Table of gap between filled and empty levels and maximum atomic spin moment for point defects in crystals that contain nitrogen

Calculations with LDA in CP2K gave the gap between filled and empty levels and maximum atomic spin moment of 9 point defects in crystals that contain nitrogen. The table shows the results. All structures were first relaxed with r2SCAN. The calculations here used those structures.

| crystal | crystal structure | defect | gap between filled and empty levels (eV) | max. spin moment of an atom (μB) |
|---|---|---|---|---|
| Ge2SiN4 | I-42d | Ga-doped, cell of 28 atoms | 0.00 | 0.118 |
| Al4GaInN6 | Cm | Ga interstitial, cell of 25 atoms | 0.02 | 0.321 |
| AlBN2 | R3m | Al vacancy, cell of 63 atoms | 0.45 | 0.848 |
| Al2GaInN4 | P-42m | In vacancy, cell of 31 atoms | 0.46 | 0.685 |
| ZnN2O6 | Pa-3 | Zn vacancy, cell of 35 atoms | 0.00 | 0.134 |
| Ge3N4 | P31c | C-doped, cell of 28 atoms | 0.34 | 0.801 |
| Si5GeN8 | I-4 | 20% Al | 0.00 | 0.149 |
| GaBN2 | P3m1 | Pb-doped, cell of 48 atoms | 0.15 | 0.381 |
| Al3BN4 | Cmc2_1 | Fe-doped, cell of 48 atoms | 0.76 | 3.793 |

We can split the table in two. The 4 crystals that contain aluminium average 0.42 eV in gap between filled and empty levels. The others average 0.10 eV. In most cases, a larger maximum atomic spin moment comes with a larger gap between filled and empty levels. The Al vacancy in AlBN2 and the In vacancy in Al2GaInN4 break the pattern. The maximum atomic spin moment is 0.848 μB for the Al vacancy in AlBN2 and 0.685 μB for the In vacancy in Al2GaInN4. The gap between filled and empty levels is 0.45 eV for the Al vacancy in AlBN2 and 0.46 eV for the In vacancy in Al2GaInN4, so that of the Al vacancy in AlBN2 is smaller.